**Comparing films with (10-10) faces that contain gold by surface energy and mean nearest-neighbour distance**

The table below lists the surface energy and mean nearest-neighbour distance of 8 films with (10-10) faces that contain gold. All values were calculated with PET-MAD-S 1.6 in UPET 0.3.1.

\begin{tabular}{lrrrr}
\hline
crystal & crystal structure & film & surface energy (J/m²) & mean nearest-neighbour distance (Å) \\
\hline
AuSn(10-10) & NiAs type & 18.8 Å & 0.7 & 2.813 \\
CdAuSn2(10-10) & P-3m1 & 11.7 Å & 0.6 & 2.811 \\
Mg5Au(10-10) & R32 & 4.6 Å & 0.8 & 2.770 \\
AuPt(10-10) & R-3m & 4.9 Å & 1.3 & 2.678 \\
CuAu2Sn3(10-10) & P-3m1 & 7.4 Å & 0.7 & 2.669 \\
CuAuSn2(10-10) & P-3m1 & 14.9 Å & 0.8 & 2.657 \\
CuAuSb2(10-10) & P-3m1 & 3.8 Å & 0.3 & 2.639 \\
MgAl2AgAu2(10-10) & P-3m1 & 11.6 Å & 1.2 & 2.636 \\
\hline
\end{tabular}

The highest surface energy in the table belongs to AuPt(10-10) (1.3 J/m²), and the lowest to CuAuSb2(10-10) (0.3 J/m²). The values in the table do not show any clear tendency linking the mean nearest-neighbour distance with the surface energy. The crystals CuAuSb2(10-10) and MgAl2AgAu2(10-10) have nearly the same mean nearest-neighbour distance, 2.639 Å and 2.636 Å, but clearly different values of the surface energy, 0.3 J/m² and 1.2 J/m².